Formation energy and lattice parameter a of crystals of space group P3m1 that contain sulfur: calculated values

The table lists the formation energy and lattice parameter a of 9 crystals of space group P3m1 that contain sulfur, calculated with rev-vdW-DF2 in VASP. The column for mean atomic mass follows directly from each formula and involves no calculation of the crystal.

| crystal | formation energy (eV/atom) | a (Å) | mean atomic mass (u) |
|---|---|---|---|
| Hf2TaSe4S2 | -1.26 | 3.6062 | 101.99 |
| TiMoSeS3 | -1.08 | 3.2736 | 53.16 |
| W3MoSe3S5 | -0.83 | 3.2171 | 87.06 |
| TiSn2SeS5 | -0.76 | 3.6206 | 58.28 |
| TiSn2Se3S3 | -0.68 | 3.6694 | 68.71 |
| Mo3Se2S4 | -0.67 | 3.2095 | 63.78 |
| AlAgSb2S5 | -0.48 | 3.7785 | 59.85 |
| Ge4TeSe4S3 | -0.16 | 3.5433 | 69.18 |
| Ge3Se5S | -0.15 | 3.5887 | 71.65 |

For these crystals, the lattice parameter a is not a useful indicator of the mean atomic mass. The lattice parameter a of W3MoSe3S5, 3.2171 Å, is close to that of Mo3Se2S4, 3.2095 Å. Their mean atomic masses differ clearly: 87.06 u against 63.78 u.